# Calculated formation energy and mean nearest-neighbour distance of crystals of the CsCl type

Calculations with LDA in Quantum ESPRESSO 7.5 gave the formation energy and mean nearest-neighbour distance of 6 crystals of the CsCl type. The table shows the results.

| crystal | formation energy (eV/atom) | mean nearest-neighbour distance (Å) |
|---|---|---|
| SiSn | 0.41 | 2.97 |
| LaCu | −0.05 | 3.07 |
| CuPt | −0.09 | 2.55 |
| LaAg | −0.22 | 3.21 |
| LaAu | −0.73 | 3.19 |
| TiRu | −0.77 | 2.62 |

LaAg has the largest mean nearest-neighbour distance in the table, 3.21 Å. CuPt has the smallest, 2.55 Å. In this set, the mean nearest-neighbour distance does not follow the formation energy in any clear way. Along LaCu 3.07 Å, LaAg 3.21 Å, LaAu 3.19 Å, only one element is replaced, each time by the next one down its group. The mean nearest-neighbour distance changes direction along the way.